The table below listed the electron affinity, ionisation energy, surface energy and minimum direct gap of 11 films with (100) faces, all calculated with r2SCAN in GPAW 26.7.0.

| crystal | crystal structure | film | electron affinity (eV) | ionisation energy (eV) | surface energy (J/m²) | minimum direct gap (eV) |
|---|---|---|---|---|---|---|
| HfSnO4(100) | Cmmm | 13.4 Å | 5.7 | 7.77 | 1.174 | 2.183 |
| InHO2(100) | Pmn2_1 | 5.0 Å | 4.4 | 6.30 | 1.490 | 1.948 |
| ZrBN2Cl(100) | I-4m2 | 5.9 Å | 4.1 | 6.21 | 0.753 | 2.279 |
| Al3As2P(100) | I-4m2 | 4.0 Å | 3.5 | 5.96 | 0.724 | 2.652 |
| Cd3Se2S(100) | I-4m2 | 4.3 Å | 3.7 | 5.96 | 0.334 | 2.264 |
| CsCSN(100) | Pnma | 12.3 Å | 0.9 | 5.77 | 0.135 | 4.888 |
| ZnCdHgTe3(100) | Imm2 | 9.0 Å | 3.8 | 5.32 | 0.234 | 1.470 |
| Al2InSb3(100) | I-4m2 | 6.7 Å | 4.7 | 4.99 | 0.604 | 0.799 |
| NaCuSe(100) | P4/nmm | 10.1 Å | 3.1 | 3.59 | 0.467 | 0.494 |
| RbO(100) | Immm | 8.3 Å | 0.6 | 2.00 | 0.446 | 1.443 |
| Sr4CoCuN4(100) | C2/m | 12.4 Å | 1.7 | 1.89 | 0.702 | 0.247 |

As a rule, though not without exceptions, the crystals with the higher ionisation energy were also those with the larger minimum direct gap. For HfSnO4(100) compared with CsCSN(100), the tendency was reversed. The ionisation energy was 7.77 eV against 5.77 eV, while the minimum direct gap was 2.183 eV against 4.888 eV, so HfSnO4(100) had the higher ionisation energy and still the smaller minimum direct gap. Of all entries, CsCSN(100) had the largest minimum direct gap (4.888 eV) and Sr4CoCuN4(100) the smallest minimum direct gap (0.247 eV).